**Mean nearest-neighbour distance and net spin moment per atom of crystals of space group P4/mmm that contain selenium**

This table gives calculated values of the mean nearest-neighbour distance and net spin moment per atom for 7 crystals of space group P4/mmm that contain selenium. The calculations used PBEsol as implemented in VASP. The mean atomic mass in the table is not a result of the calculations but follows directly from the chemical formula. These calculations say nothing about whether each crystal can be made, and some of the crystals exist only on paper.

| crystal | mean nearest-neighbour distance (Å) | net moment per atom (μB) | mean atomic mass (u) |
|---|---|---|---|
| Eu2TeSe | 3.09 | 3.480 | 127.6 |
| Mn6Zn2SeC | 2.14 | 1.199 | 55.1 |
| La2MnAlSe6 | 2.61 | 0.377 | 83.4 |
| Eu4Te2SeS | 3.03 | 3.479 | 121.8 |
| Eu2SeS | 2.92 | 3.464 | 103.7 |
| La2VCoSe6 | 2.54 | 0.175 | 86.2 |
| Nd2Ti2SeO5 | 2.16 | 0.737 | 54.3 |

Crystals with a higher mean atomic mass tend to have a larger mean nearest-neighbour distance as well. Mn6Zn2SeC and Nd2Ti2SeO5 go against this tendency. The mean atomic mass of Mn6Zn2SeC is higher (55.1 u against 54.3 u), while its mean nearest-neighbour distance is smaller: 2.14 Å against 2.16 Å. Among these crystals, the mean nearest-neighbour distance is largest for Eu2TeSe and smallest for Mn6Zn2SeC, at 3.09 Å and 2.14 Å respectively.